## Poisson's ratio, lattice parameter a, elastic constant C33 and entropy at 298 K for a set of crystals of space group I4/mmm that contain ruthenium

We start with a table of 12 crystals of space group I4/mmm that contain ruthenium. Its columns show the Poisson's ratio, lattice parameter a, elastic constant C33 and entropy at 298 K, each calculated with UPET at the PET-OMAD-S level.

| crystal | Poisson's ratio | a (Å) | C33 (GPa) | entropy at 298 K (J/(K·mol of atoms)) |
|---|---|---|---|---|
| Al3Ru2 | 0.2709 | 3.071 | 262.35 | 23.28 |
| YRu2P2 | 0.2441 | 4.005 | 255.96 | 26.56 |
| LuRu2Si2 | 0.3197 | 4.103 | 236.47 | 29.72 |
| YRu2Si2 | 0.2896 | 4.133 | 198.16 | 26.74 |
| YRu2Ge2 | 0.3179 | 4.202 | 191.36 | 32.51 |
| LaRu2Si2 | 0.2820 | 4.159 | 157.63 | 28.77 |
| CaRu2Ge2 | 0.2965 | 4.223 | 151.68 | 31.24 |
| LaRu2As2 | 0.2849 | 4.176 | 137.20 | 35.44 |
| CaRu2As2 | 0.2721 | 4.169 | 135.35 | 31.60 |
| LaRu2P2 | 0.2533 | 4.013 | 103.59 | 30.36 |
| SrRu2P2 | 0.2344 | 4.019 | 78.16 | 28.32 |
| BaRu2As2 | 0.2842 | 4.155 | 77.35 | 35.19 |

In most cases, a crystal whose lattice parameter a is larger also has a higher entropy at 298 K. Not every pair follows this. The entropy at 298 K of YRu2Si2 (26.74 J/(K·mol of atoms)) is lower than that of LaRu2P2 (30.36 J/(K·mol of atoms)), even though YRu2Si2 has a larger lattice parameter a, 4.133 Å against 4.013 Å. The lattice parameter a of YRu2Si2 is 4.133 Å, very close to the 4.155 Å of BaRu2As2. Their entropy at 298 K, on the other hand, is quite different, at 26.74 J/(K·mol of atoms) and 35.19 J/(K·mol of atoms). Of the crystals in the table, CaRu2Ge2 has the largest lattice parameter a, at 4.223 Å, and Al3Ru2 has the smallest, at 3.071 Å.